Density, volume per atom, maximum zone-centre phonon frequency without LO shift and minimum optical phonon frequency of crystals of space group I4/mmm

For 12 crystals of space group I4/mmm, the density, volume per atom, maximum zone-centre phonon frequency without LO shift and minimum optical phonon frequency were computed at the MACE-MPA-0 level with MACE. The table gives the results.

| crystal | density (g/cm³) | volume per atom (Å³) | max. phonon at Γ, no LO shift (cm⁻¹) | min. optical phonon at Γ (cm⁻¹) |
|---|---|---|---|---|
| Co3Ni2Si10 | 4.9 | 13.10 | 364.37 | 96.3 |
| Fe2NiPt | 11.8 | 12.81 | 223.61 | 142.5 |
| Ca8Sb4H2O | 3.7 | 24.40 | 1041.76 | 39.2 |
| Fe2Pd | 9.0 | 13.44 | 218.61 | 124.6 |
| Zr3GeO8 | 6.0 | 10.96 | 640.20 | -375.9 |
| NiAg3 | 9.8 | 16.19 | 172.13 | 100.6 |
| TaV4C5 | 7.8 | 9.53 | 639.25 | 106.2 |
| ZrTiGe | 6.3 | 18.47 | 234.83 | 101.5 |
| TaPd3 | 13.4 | 15.54 | 190.19 | 103.2 |
| Ti2AlCu | 5.0 | 15.37 | 321.78 | 148.1 |
| CuAu2 | 15.7 | 16.13 | 178.80 | 64.4 |
| Sc3InN4 | 5.4 | 11.79 | 502.34 | 165.7 |

The density spans from 3.7 g/cm³ for Ca8Sb4H2O to 15.7 g/cm³ for CuAu2. As the maximum zone-centre phonon frequency without LO shift grows, the density tends to fall, though not in every case. An exception appears between Zr3GeO8 (maximum zone-centre phonon frequency without LO shift 640.20 cm⁻¹, density 6.0 g/cm³) and Co3Ni2Si10 (maximum zone-centre phonon frequency without LO shift 364.37 cm⁻¹, density 4.9 g/cm³). The maximum zone-centre phonon frequency without LO shift is higher for Zr3GeO8, but its density is higher. Negative entries in the phonon table stand for imaginary frequencies. Where they appear, the structure is not stable in this form.